For 8 crystals with the Heusler structure, the density of states near the Fermi level, minimum optical phonon frequency and volume per atom were calculated in VASP 6.6.1 at the PBEsol level and are listed below.

| crystal | DOS within 0.2 eV of the Fermi level (states/eV per atom) | min. optical phonon at Γ (cm⁻¹) | volume per atom (Å³) |
|---|---|---|---|
| Ti2IrMo | 0.8 | 176.5 | 14.706 |
| TiNbAl2 | 1.0 | 155.0 | 16.056 |
| TiAl2Ru | 1.0 | 145.7 | 14.301 |
| RuWSi2 | 0.8 | 115.6 | 13.148 |
| MnPd2Ge | 0.5 | 104.4 | 14.332 |
| CdAg2Au | 0.3 | 100.1 | 17.426 |
| Sc2ZnIr | 0.6 | 96.0 | 16.951 |
| YTlAu2 | 0.4 | 70.0 | 21.046 |

Minimum optical phonon frequency and density of states near the Fermi level tend to rise together here, with some exceptions. Against the tendency, Ti2IrMo shows a higher minimum optical phonon frequency than TiAl2Ru (176.5 cm⁻¹ vs. 145.7 cm⁻¹), while its density of states near the Fermi level is lower (0.8 states/eV per atom vs. 1.0 states/eV per atom). Averaged over the 3 crystals that contain titanium, the minimum optical phonon frequency is 159.1 cm⁻¹, against 97.2 cm⁻¹ for the rest.